**Crystals of space group R3c: effective hole mass, mean nearest-neighbour distance and effective electron mass**

12 crystals of space group R3c, each with its effective hole mass, mean nearest-neighbour distance and effective electron mass. The numbers come from my r2SCAN calculations in VASP 6.6.1.

| crystal | hole mass (mₑ) | mean nearest-neighbour distance (Å) | electron mass (mₑ) |
|---|---|---|---|
| GaInS3 | 0.7 | 2.4142 | 0.098 |
| ZnGeO3 | 2.5 | 1.8968 | 0.250 |
| MnGeO3 | 2.7 | 1.9199 | 0.257 |
| Au3AsSe3 | 1.1 | 2.4397 | 0.279 |
| Cu3AsSe3 | 0.9 | 2.4271 | 0.350 |
| Ag3AsSe3 | 0.5 | 2.4856 | 0.375 |
| Ag3SeNO3 | 1.5 | 1.8657 | 0.466 |
| Ag3PS3 | 0.6 | 2.2668 | 0.468 |
| Ag3AsS3 | 0.5 | 2.3486 | 0.471 |
| LiBiO3 | 2.0 | 2.0256 | 0.491 |
| Ag3AsO3 | 1.1 | 1.9784 | 1.013 |
| TiRuO3 | 1.1 | 1.9619 | 1.439 |

- Where the mean nearest-neighbour distance is larger, the effective hole mass is mostly smaller.
- Au3AsSe3 and Ag3PS3 go against this. Au3AsSe3 has the larger mean nearest-neighbour distance (2.4397 Å against 2.2668 Å), yet its effective hole mass is larger: 1.1 mₑ against 0.6 mₑ.
- The 6 crystals that contain oxygen have a mean effective hole mass of 1.8 mₑ. The others average 0.7 mₑ.